Table of Fermi velocity and volume per atom for crystals that contain titanium

The following table gathers 11 crystals that contain titanium, together with their Fermi velocity and volume per atom as calculated at the r2SCAN level in VASP 6.6.1. The mean atomic mass in the table is not a result of the calculations, since it follows directly from the chemical formula.

```
crystal	mean atomic mass (u)	mean Fermi velocity (×10⁵ m/s)	volume per atom (Å³)
HfTiN2 (R3m)	63.6	5.0	13.302
TiIr3 (Cu3Au type)	156.1	4.8	14.350
TiVN2 (R-3m)	31.7	4.7	9.077
HfTiSi2 (R-3m)	70.6	4.4	17.731
TiPtN2 (R-3m)	67.7	4.2	10.531
TiRu (Imma)	74.5	4.1	14.633
TiSiN2 (R-3m)	26.0	4.0	8.550
TiPt (P4/nmm)	121.5	3.4	16.182
TiMo (P4/nmm)	71.9	3.3	16.167
TiGaNi2 (Heusler)	58.7	3.1	12.409
Ti2CN (Pmm2)	30.4	2.5	10.257
```

If you plot the volume per atom against the mean atomic mass, most points follow a rising trend, so a higher mean atomic mass usually means a larger volume per atom. Not every pair follows the trend. Compare TiIr3 and HfTiSi2: the mean atomic mass is 156.1 u for TiIr3 and 70.6 u for HfTiSi2, while the volume per atom is 14.350 Å³ and 17.731 Å³, so here the volume per atom is smaller for the crystal whose mean atomic mass is higher.

As for the volume per atom, the two ends of the range are marked by HfTiSi2 with 17.731 Å³ and by TiSiN2 with 8.550 Å³. For the 5 crystals in the table that contain nitrogen, the volume per atom averages 10.343 Å³. The other crystals have a mean volume per atom of 15.245 Å³.